**Maximum atomic spin moment and gap between filled and empty levels for a set of point defects in crystals that contain zirconium**

Using CP2K and PBE, we calculated the maximum atomic spin moment and gap between filled and empty levels of 18 point defects in crystals that contain zirconium, and the table that follows lists them for each crystal. Before these calculations, all structures were relaxed with a different method, r2SCAN.

| crystal | crystal structure | defect | max. spin moment of an atom (μB) | gap between filled and empty levels (eV) |
|---|---|---|---|---|
| Zr3TiO8 | I-42m | N-doped, cell of 24 atoms | 0.90 | 1.33 |
| ZrSiO4 | C2 | 16.7% Ga | 0.49 | 1.05 |
| Mg2ZrO4 | I-42d | 12.5% N | 0.89 | 0.94 |
| ZrTiO4 | C2/m | V-doped, cell of 36 atoms | 1.04 | 0.82 |
| Mg2Zr3O8 | P6_3mc | Mg-on-Zr antisite, cell of 26 atoms | 0.83 | 0.62 |
| ZrHfGe2O8 | I-4 | Ge vacancy (site 1 of 2), cell of 23 atoms | 0.80 | 0.58 |
| ZrHf3O8 | P-42m | Hf vacancy (site 1 of 2), cell of 23 atoms | 0.80 | 0.50 |
| Zr3GeO8 | I-42m | Zr vacancy (4-fold site), cell of 23 atoms | 0.83 | 0.35 |
| Zr2HfTiO8 | Cmm2 | O vacancy (site 2 of 4), cell of 23 atoms | 0.00 | 0.32 |
| ZrHfO4 | I4_1/a | Hf vacancy, cell of 23 atoms | 0.81 | 0.15 |
| Zr3Si3N8 | R3 | Ge-doped, cell of 28 atoms | 0.27 | 0.07 |
| Zr3N4 | I-43d | Zr vacancy, cell of 27 atoms | 0.60 | 0.04 |
| ZrHf2TiO8 | I-4 | Sc-doped, cell of 24 atoms | 0.11 | 0.00 |
| BaZr2PbO6 | I4mm | Ba interstitial, cell of 31 atoms | 0.00 | 0.00 |
| ZrO2 | P4_2/nmc | Y-doped, cell of 24 atoms | 0.08 | 0.00 |
| ZrSiC2 | P3m1 | V-doped, cell of 32 atoms | 0.19 | 0.00 |
| ZrTiPb2O6 | I4mm | N-doped, cell of 30 atoms | 0.85 | 0.00 |
| ZrSnS4 | Imma | S vacancy (next to 1 Sn and 2 Zr), cell of 23 atoms | 0.00 | 0.00 |

On the whole, the gap between filled and empty levels rises along with the maximum atomic spin moment: where the maximum atomic spin moment is larger, the gap between filled and empty levels is usually larger too. Not every pair follows the trend. Compare N-doped ZrTiPb2O6 and ZrSiO4 with 16.7% Ga: the maximum atomic spin moment is 0.85 μB for N-doped ZrTiPb2O6 and 0.49 μB for ZrSiO4 with 16.7% Ga, while the gap between filled and empty levels is 0.00 eV and 1.05 eV, so here the gap between filled and empty levels is smaller for the crystal whose maximum atomic spin moment is larger. For the 14 crystals in the table that contain oxygen, the gap between filled and empty levels averages 0.48 eV. The other crystals have a mean gap between filled and empty levels of 0.03 eV.